# Calculated net spin moments per atom for crystals that contain oxygen

For 8 crystals that contain oxygen, we compute the net spin moments per atom with PBE+U, using VASP, and collect the results in the table below. Before these calculations, we relax the crystal structures with PBEsol. The formula of each crystal fixes its mean atomic mass, so this column is not a result of the calculations.

```
crystal,mean atomic mass (u),net moment per atom (μB)
PrBi2ClO4 (P4/mmm),82,0.2
SmClO (P4/nmm),67,1.7
CuPb2H4Br2O4 (P4mm),54,0.1
MnSnO3 (R-3),44,0.0
TiGaO3 (R3c),33,0.2
Mn3O4 (Fdd2),33,0.0
LiCo2O4 (Imma),27,0.7
Li12Mn4SO11 (Amm2),18,0.6
```

Sorting the crystals by net spin moment per atom does not bring the mean atomic mass into any clear order.